Computed elastic constant C33, minimum optical phonon frequency, bulk modulus and volume per atom of selected crystals of four elements

For this report I calculated the elastic constant C33, minimum optical phonon frequency, bulk modulus and volume per atom of 12 crystals of four elements, using SevenNet-0 in SevenNet 0.13.0, and the results are gathered in the table below.

| crystal | structure | C33 (GPa) | min. optical phonon at Γ (cm⁻¹) | bulk modulus (GPa) | volume per atom (Å³) |
|---|---|---|---|---|---|
| YScAl2O6 | P-3m1 | 287 | 120.0 | 180.63 | 11.3 |
| LuYAl2O6 | P-3m1 | 276 | 93.3 | 175.75 | 11.7 |
| LaScAl2O6 | P-3m1 | 273 | 107.2 | 158.15 | 12.0 |
| YScAl2O6 | R3 | 226 | 146.9 | 172.66 | 10.3 |
| Al4CoAgRu2 | R-3m | 219 | 92.5 | 165.32 | 13.7 |
| Al4NiRhIr2 | P4mm | 214 | 55.3 | 185.25 | 13.2 |
| Al2GaIn2P5 | R3m | 120 | 42.5 | 70.56 | 23.0 |
| CrAgTeSe | R3m | 106 | 34.8 | 54.50 | 23.6 |
| FeRuBi2O6 | R3 | 93 | 75.7 | 84.50 | 13.2 |
| Sr6TeCN2 | P4/mmm | 89 | -169.1 | 40.57 | 26.5 |
| BaAl2AuGe | I4mm | 62 | 59.7 | 53.82 | 23.0 |
| Ca2LaSiP | P4mm | 49 | 28.9 | 35.14 | 32.7 |

The data suggest that the volume per atom tends to decrease as the elastic constant C33 increases, even if not every crystal follows this. LuYAl2O6 and YScAl2O6 (R3) are a case where the tendency fails, since LuYAl2O6 has the higher elastic constant C33 (276 GPa compared with 226 GPa) but a volume per atom that is larger (11.7 Å³ compared with 10.3 Å³). The elastic constant C33 ranges from 49 GPa for Ca2LaSiP up to 287 GPa for YScAl2O6 (P-3m1). It should be pointed out that the negative frequencies in the table are imaginary frequencies written with a minus sign. Their presence means the structure is not stable as it stands.